The following table summarizes the defect formation energy and maximum shift of a host atom calculated for 9 point defects in crystals that contain zinc, where every calculation used PBEsol in VASP 6.6.1.

<table>
<tr><th>crystal</th><th>crystal structure</th><th>defect</th><th>defect formation energy (eV)</th><th>max. shift of a host atom (Å)</th></tr>
<tr><td>ZnCdHgS3</td><td>P3m1</td><td>Cu interstitial, cell of 25 atoms</td><td>1.5</td><td>0.6</td></tr>
<tr><td>Zn2Al3GaO8</td><td>Cm</td><td>Ga-on-Al antisite (site 1 of 3), cell of 28 atoms</td><td>2.6</td><td>0.1</td></tr>
<tr><td>ScZnInO4</td><td>R3m</td><td>Zn-on-In antisite, cell of 28 atoms</td><td>2.8</td><td>0.1</td></tr>
<tr><td>MgZnRh4O8</td><td>F-43m</td><td>O vacancy (next to 3 Rh and 1 Zn), cell of 27 atoms</td><td>2.9</td><td>0.4</td></tr>
<tr><td>Zn6SeS5</td><td>P3m1</td><td>S vacancy (site 3 of 5), cell of 35 atoms</td><td>3.7</td><td>0.7</td></tr>
<tr><td>Zn4CdS5</td><td>R3m</td><td>Zn vacancy (site 4 of 4), cell of 29 atoms</td><td>4.2</td><td>0.1</td></tr>
<tr><td>ZnCdO2</td><td>P-4m2</td><td>Cd vacancy, −2.4% biaxial strain in the (001) plane, cell of 31 atoms</td><td>4.3</td><td>0.3</td></tr>
<tr><td>ZnAl4CdO8</td><td>Cm</td><td>O vacancy (site 2 of 8), cell of 27 atoms</td><td>5.8</td><td>0.5</td></tr>
<tr><td>MgZn3O4</td><td>P3m1</td><td>Mg vacancy (site 2 of 2), cell of 47 atoms</td><td>8.5</td><td>0.6</td></tr>
</table>

The defect formation energy does not follow the maximum shift of a host atom in any evident way across this set.

We treat the defects as neutral and give their energies for the exchange of atoms with the pure elements.